The table below lists mean nearest-neighbour distance, effective electron mass, band gap and density for 6 crystals of space group Pm, all calculated with PBE in GPAW 26.7.0.

```
crystal       mean nearest-neighbour distance (Å)  electron mass (mₑ)  band gap (eV)  density (g/cm³)
Ge3Sn3N8                                    1.914                 0.1           0.54            5.477
MgZn2CdSn2O8                                2.000                 0.2           0.96            5.899
ScAlGa2As4                                  2.512                 0.1           0.62            4.209
CsSrI2Cl                                    3.196                 0.4           3.89            3.500
Al3InO6                                     1.854                 0.3           1.64            4.345
Cd3HgSeS3                                   2.580                 0.1           0.48            5.466
```

For Cd3HgSeS3 the band gap is 0.48 eV, the smallest in the set, whereas CsSrI2Cl reaches 3.89 eV, the largest. Mostly, the crystals with a larger effective electron mass also show a larger band gap.